**Effective hole mass, mean nearest-neighbour distance, density and effective electron mass of crystals that contain nitrogen**

Listed here are 11 crystals that contain nitrogen with their effective hole mass, mean nearest-neighbour distance, density and effective electron mass, calculated at the PBEsol level using SIESTA 5.4.2.

```json
[
  {"crystal": "YGa4InN6", "structure": "P3m1", "hole mass (mₑ)": 0.6, "mean nearest-neighbour distance (Å)": 1.99, "density (g/cm³)": 5.92, "electron mass (mₑ)": 0.1},
  {"crystal": "Sc2AlInN4", "structure": "Cm", "hole mass (mₑ)": 0.5, "mean nearest-neighbour distance (Å)": 2.16, "density (g/cm³)": 5.46, "electron mass (mₑ)": 0.5},
  {"crystal": "CuCSN", "structure": "P6_3mc", "hole mass (mₑ)": 0.7, "mean nearest-neighbour distance (Å)": 1.49, "density (g/cm³)": 2.98, "electron mass (mₑ)": 0.8},
  {"crystal": "B4P3N", "structure": "P-43m", "hole mass (mₑ)": 0.3, "mean nearest-neighbour distance (Å)": 1.79, "density (g/cm³)": 3.07, "electron mass (mₑ)": 0.5},
  {"crystal": "Li2CN2", "structure": "I4/mmm", "hole mass (mₑ)": 1.2, "mean nearest-neighbour distance (Å)": 1.59, "density (g/cm³)": 1.48, "electron mass (mₑ)": 0.9},
  {"crystal": "ZnSiN2", "structure": "R-3m", "hole mass (mₑ)": 0.6, "mean nearest-neighbour distance (Å)": 1.99, "density (g/cm³)": 5.90, "electron mass (mₑ)": 0.4},
  {"crystal": "YScInN3", "structure": "Imm2", "hole mass (mₑ)": 0.6, "mean nearest-neighbour distance (Å)": 2.29, "density (g/cm³)": 6.27, "electron mass (mₑ)": 0.4},
  {"crystal": "MgSiN2", "structure": "I-42d", "hole mass (mₑ)": 1.4, "mean nearest-neighbour distance (Å)": 1.85, "density (g/cm³)": 3.11, "electron mass (mₑ)": 0.4},
  {"crystal": "Y2GaInN4", "structure": "I-4m2", "hole mass (mₑ)": 0.8, "mean nearest-neighbour distance (Å)": 2.19, "density (g/cm³)": 6.67, "electron mass (mₑ)": 0.2},
  {"crystal": "YScAlGaN4", "structure": "P2/m", "hole mass (mₑ)": 0.2, "mean nearest-neighbour distance (Å)": 2.09, "density (g/cm³)": 5.23, "electron mass (mₑ)": 0.1},
  {"crystal": "ScAl2GaIn2N6", "structure": "Cm", "hole mass (mₑ)": 0.6, "mean nearest-neighbour distance (Å)": 1.97, "density (g/cm³)": 5.17, "electron mass (mₑ)": 0.2}
]
```

A higher density usually goes together with a larger mean nearest-neighbour distance in this table. Compared with Sc2AlInN4, YGa4InN6 has a higher density, 5.92 g/cm³ against 5.46 g/cm³. Its mean nearest-neighbour distance, however, is smaller: 1.99 Å for YGa4InN6 and 2.16 Å for Sc2AlInN4. Of the crystals in the table, 5 contain indium. Their mean density is 5.90 g/cm³, compared with 3.63 g/cm³ for the remaining ones.

Not all of these crystals are necessarily possible to make, and calculations of this kind do not settle the question. Some exist only on paper.